# Calculated density, minimum direct gap and volume per atom of crystals that contain oxygen

This page collects density, minimum direct gap and volume per atom for 12 crystals that contain oxygen. All values come from r2SCAN calculations in GPAW 26.7.0.

```
crystal                    density (g/cm³)  minimum direct gap (eV)  volume per atom (Å³)
HfO2 (P4_2/mnm)                       9.26                      4.5                12.588
LaYAl2O6 (P4/mmm)                     5.99                      4.1                10.477
SrO2 (I4/mmm)                         4.73                      3.5                13.986
KBaGeO3F (P-6m2)                      3.50                      3.3                21.399
PbZrO3 (Pnma)                         8.18                      3.1                14.057
NaNO2 (Imm2)                          2.21                      3.0                12.989
Na2O (antifluorite)                   2.45                      2.6                13.993
CaMoPb2O6 (Fm-3m)                     7.57                      2.1                14.174
LaLuO3 (cubic perovskite)             7.99                      1.8                15.045
Bi2SeO2 (I4/mmm)                      9.44                      1.8                18.615
InAgO2 (R-3m)                         7.16                      1.5                14.762
K3AuO (Pm-3m)                         3.86                      0.8                28.417
```

The minimum direct gap ranges from 0.8 eV for K3AuO to 4.5 eV for HfO2. Crystals with a larger minimum direct gap mostly have a smaller volume per atom. The tendency does not hold for KBaGeO3F and CaMoPb2O6. With 3.3 eV against 2.1 eV, KBaGeO3F has the larger minimum direct gap, yet its volume per atom (21.399 Å³) is larger than that of CaMoPb2O6 (14.174 Å³).